The table lists lattice parameter a and elastic constant C33 for 9 crystals of space group P-4m2 that contain selenium. All values were calculated with PBEsol in the unnamed code.

| crystal | a (Å) | C33 (GPa) |
|---|---|---|
| Cd6SeS5 | 4.151 | 72.0 |
| ZnCdSe2 | 4.120 | 77.3 |
| Sr2CdSe2F2 | 4.052 | 75.7 |
| Al3AgAs2Se2 | 3.992 | 92.8 |
| Zn2SeS | 3.886 | 97.4 |
| Ga3CuP2Se2 | 3.876 | 113.5 |
| Ca2CdSe2F2 | 3.873 | 95.8 |
| Zn2SeO | 3.706 | 98.2 |
| Hf2SiGeSe2 | 3.621 | 177.6 |

As a rule, the entries with a larger lattice parameter a are those with a lower elastic constant C33. ZnCdSe2 and Sr2CdSe2F2 go against this: ZnCdSe2 has the larger lattice parameter a of the two (4.120 Å against 4.052 Å), yet its elastic constant C33 is higher, 77.3 GPa against 75.7 GPa. The largest lattice parameter a in the table belongs to Cd6SeS5, at 4.151 Å, and the smallest to Hf2SiGeSe2, at 3.621 Å.